We begin with a table of 10 crystals with the half-Heusler structure and their bulk modulus, volume per atom and Debye temperature. The values come from calculations with LDA, carried out in GPAW 26.7.0.

| crystal | bulk modulus (GPa) | volume per atom (Å³) | elastic Debye temperature (K) |
|---|---|---|---|
| LuPdSb | 113.6 | 21.50 | 270 |
| TiIrSb | 182.5 | 18.50 | 320 |
| ScRhS | 144.8 | 16.35 | 328 |
| MgNiAs | 111.7 | 15.09 | 383 |
| HfNiGe | 170.9 | 15.73 | 391 |
| HfNiSi | 178.2 | 15.27 | 428 |
| TiNiGe | 174.6 | 14.16 | 507 |
| ZrCoP | 194.7 | 14.59 | 507 |
| TiCoAs | 194.2 | 13.82 | 517 |
| TiCoP | 214.8 | 12.78 | 626 |

The bulk modulus ranges from 111.7 GPa for MgNiAs to 214.8 GPa for TiCoP. If we compare the bulk modulus with the Debye temperature, we see a general tendency for a higher bulk modulus to come with a higher Debye temperature.

An exception is TiIrSb. Its bulk modulus (182.5 GPa) is higher than that of HfNiGe (170.9 GPa), while its Debye temperature (320 K) is lower than that of HfNiGe (391 K). The 3 crystals that contain cobalt have a mean bulk modulus of 201.2 GPa, while the others average 153.8 GPa.

With LDA, calculated volumes are usually a little too small, so the densities come out a little too high.